# Calculated outward shift of the neighbours, defect formation energy, density of states near the Fermi level and maximum shift of a host atom for point defects in crystals that contain barium

Below you'll find the outward shift of the neighbours, defect formation energy, density of states near the Fermi level and maximum shift of a host atom of 11 point defects in crystals that contain barium. Everything was calculated in VASP at the PBE level.

| crystal | crystal structure | defect | mean outward shift of neighbours (Å) | defect formation energy (eV) | DOS within 0.4 eV of the Fermi level (states/eV per atom) | max. shift of a host atom (Å) |
|---|---|---|---|---|---|---|
| Ba3Ti2TaO9 | P4/mmm | O vacancy (site 2 of 4), cell of 29 atoms | 0.182 | 5.86 | 0.33 | 0.18 |
| Ba2ZrNbO6 | Fm-3m | Zr-on-Ba antisite, cell of 30 atoms | −0.035 | 3.61 | 0.29 | 0.55 |
| CsBaSb4 | Pm | Cs-on-Ba antisite, cell of 36 atoms | 0.117 | 1.90 | 0.40 | 0.29 |
| Ba5Al5Pb | P-6m2 | Al vacancy (4-fold site), cell of 32 atoms | −0.064 | 1.43 | 0.50 | 0.43 |
| BaPtP | P2_13 | Pt-on-P antisite, cell of 24 atoms | 0.318 | 1.29 | 0.39 | 0.32 |
| Ba3Ca | P6_3/mmc | Ba vacancy, cell of 23 atoms | −0.028 | 1.05 | 1.77 | 0.24 |
| BaHfAl4 | R3m | Al-on-Hf antisite, +1% biaxial strain in the (111) plane, cell of 24 atoms | 0.057 | 0.29 | 0.55 | 0.42 |
| BaHfCCl | R3m | Cl-on-C antisite, cell of 28 atoms | 0.360 | 0.08 | 0.38 | 0.36 |
| Ba6NaSc | P-6m2 | Na-on-Ba antisite (site 1 of 2), cell of 24 atoms | −0.044 | 0.04 | 1.81 | 0.24 |
| BaHfBiSb | R3m | Ba-on-Hf antisite, cell of 28 atoms | 0.343 | −0.21 | 0.33 | 0.37 |
| Ba2LaTaCu2O8 | P4/mmm | La-on-Ba antisite, cell of 28 atoms | −0.073 | −1.63 | 0.10 | 0.15 |

There's no obvious trend connecting outward shift of the neighbours with density of states near the Fermi level in these data. The range of density of states near the Fermi level runs from 0.10 states/eV per atom for the La-on-Ba antisite in Ba2LaTaCu2O8 up to 1.81 states/eV per atom for the Na-on-Ba antisite in Ba6NaSc.

A note on the defects: they are neutral, and the energies assume atoms are exchanged with the pure elements.